Calculated net spin moment per atom and density of states near the Fermi level of crystals that contain titanium

Each of the 11 crystals that contain titanium in the table was calculated with PBE in Quantum ESPRESSO 7.5, and the rows give the resulting net spin moment per atom and density of states near the Fermi level. The geometries come from a prior relaxation with PBEsol, a method other than the one used for the properties.

```
crystal,structure,net moment per atom (μB),DOS within 0.2 eV of the Fermi level (states/eV per atom)
CsTiICl2,P4/mmm,0.40,0.720
TiMnCo2O6,R3,0.30,0.589
TiAlCoIr,Pmmm,0.22,0.491
TiCo3Pt3Mo,P-4m2,0.17,0.724
TiVFe2,P4/mmm,0.16,0.929
TiAl2Co3,P-3m1,0.16,0.562
TiAlCoRh,Pmmm,0.15,0.652
ZrTi2PbO6,I-42m,0.14,0.537
TiAl3N4,Pm,0.12,0.326
Ba2TiRuO6,Pmm2,0.06,0.368
TiNbPb2O6,P4/mmm,0.00,0.243
```

The highest density of states near the Fermi level in this set belongs to TiVFe2 (0.929 states/eV per atom) and the lowest to TiNbPb2O6 (0.243 states/eV per atom). Crystals with a larger net spin moment per atom tend to have a higher density of states near the Fermi level as well. TiAlCoIr and TiAlCoRh go against this tendency: TiAlCoIr has the larger net spin moment per atom (0.22 μB against 0.15 μB), yet its density of states near the Fermi level is lower, 0.491 states/eV per atom against 0.652 states/eV per atom. A mean density of states near the Fermi level of 0.434 states/eV per atom is found for the 4 crystals that contain oxygen, compared with 0.629 states/eV per atom for all others.

It should be kept in mind that some of these crystals exist only on paper, and calculations like these do not show whether they can be made.